**Overview of the calculated defect formation energy and maximum shift of a host atom of point defects in crystals that contain selenium**

Calculations with PET-OMAD-S+D3(BJ) in UPET were carried out for 9 point defects in crystals that contain selenium. The resulting defect formation energy and maximum shift of a host atom are summarized in the table.

```
crystal	crystal structure	defect	defect formation energy (eV)	max. shift of a host atom (Å)
Zn3CdSe2S2	Cm	Se interstitial, +2.4% biaxial strain in the (11-20) plane, cell of 33 atoms	1.438	1.70
Ba3In2SeO5	P4/mmm	Cu interstitial, cell of 34 atoms	1.592	0.59
ZnCd3HgSe5	Cm	Cd vacancy (site 2 of 4), cell of 39 atoms	2.561	0.50
In4TeSeS2	P3m1	Te vacancy, −1.5% biaxial strain in the (0001) plane, cell of 31 atoms	1.243	0.44
Mg4TeSe3	R3m	Se vacancy (site 2 of 3), −3% biaxial strain in the (0001) plane, cell of 31 atoms	4.006	0.40
WMoSe4	P-3m1	Se-on-W antisite, cell of 36 atoms	4.332	0.15
Zn4TeSe2S	Pm	Te-on-Se antisite (site 1 of 2), cell of 32 atoms	0.635	0.15
Mg3TeSe2	P-3m1	Se-on-Te antisite, cell of 54 atoms	-0.916	0.13
W4TeSe7	Cm	W vacancy (site 1 of 4), cell of 23 atoms	4.453	0.11
```

No clear relation between maximum shift of a host atom and defect formation energy is apparent in this table. For the remaining crystals the mean defect formation energy is 2.671 eV, whereas for the 3 crystals that contain sulfur it is 1.105 eV. All defects considered are neutral. Their energies are given for atoms exchanged with the pure elements.